I used VASP 6.6.1 with LDA to calculate the maximum shift of a host atom and maximum atomic spin moment of the 7 hydrogen interstitials in this table.

<table>
<tr><th>crystal</th><th>crystal structure</th><th>defect</th><th>max. shift of a host atom (Å)</th><th>max. spin moment of an atom (μB)</th></tr>
<tr><td>NiPtF6</td><td>R-3</td><td>H interstitial, cell of 33 atoms</td><td>0.3</td><td>1.5</td></tr>
<tr><td>ZnS</td><td>zinc blende</td><td>H interstitial, cell of 33 atoms</td><td>0.6</td><td>0.2</td></tr>
<tr><td>TaSbO5</td><td>Pm</td><td>H interstitial, cell of 29 atoms</td><td>0.1</td><td>0.3</td></tr>
<tr><td>FeNi3</td><td>Cu3Au type</td><td>H interstitial, cell of 33 atoms</td><td>0.0</td><td>2.7</td></tr>
<tr><td>Li6FeNiN4</td><td>I222</td><td>H interstitial, cell of 25 atoms</td><td>0.3</td><td>1.9</td></tr>
<tr><td>GaAlN2</td><td>P3m1</td><td>H interstitial, cell of 37 atoms</td><td>0.5</td><td>0.2</td></tr>
<tr><td>NaTaO3</td><td>P4/mbm</td><td>H interstitial, cell of 31 atoms</td><td>0.5</td><td>0.3</td></tr>
</table>

On the whole, the maximum shift of a host atom is smaller where the maximum atomic spin moment is larger. An exception is the H interstitial in NiPtF6: its maximum atomic spin moment is larger than that of the H interstitial in TaSbO5 (1.5 μB against 0.3 μB), yet its maximum shift of a host atom is larger (0.3 Å against 0.1 Å).

Taking only the 3 crystals that contain nickel, I get a mean maximum shift of a host atom of 0.2 Å, against 0.4 Å for all other entries. The H interstitial in ZnS has the largest maximum shift of a host atom in the table, 0.6 Å, and the H interstitial in FeNi3 has the smallest maximum shift of a host atom, 0.0 Å.